## Computed layer spacing and energy above the bulk for sheets that contain selenium

For 11 sheets that contain selenium I ran PET-OMat-S+D3(BJ) calculations in UPET to get the layer spacing and energy above the bulk. The values are in the table.

| crystal | form | layer spacing (Å) | energy above the bulk (J/m²) |
|---|---|---|---|
| ScAsTeSe2 | 2 layers | 9.4134 | 0.746 |
| Mo2TeSeS2 | 2 layers | 6.3410 | 0.596 |
| Mo3TeSe4S | 2 layers | 6.4714 | 0.570 |
| ZrSe2 | 4 layers | 6.0381 | 0.476 |
| InSbTe2Se | 2 layers | 9.3934 | 0.415 |
| Zr3TiSe8 | 2 layers | 7.6240 | 0.402 |
| GeSeS | 3 layers | 6.0160 | 0.360 |
| Ga2InSe3 | 2 layers | 8.0779 | 0.311 |
| Ga4Se3S | 2 layers | 7.8730 | 0.308 |
| Ga4Te2SeS | 3 layers | 8.0845 | 0.305 |
| InCuP2Se6 | 2 layers | 6.4220 | 0.278 |

ScAsTeSe2 has the largest layer spacing in the table (9.4134 Å), and GeSeS has the smallest layer spacing (6.0160 Å). Sorting by the layer spacing does not bring the energy above the bulk into any recognisable order. For Mo3TeSe4S and InCuP2Se6 the layer spacing is almost the same (6.4714 Å, 6.4220 Å). The energy above the bulk is not: 0.570 J/m² for Mo3TeSe4S, 0.278 J/m² for InCuP2Se6.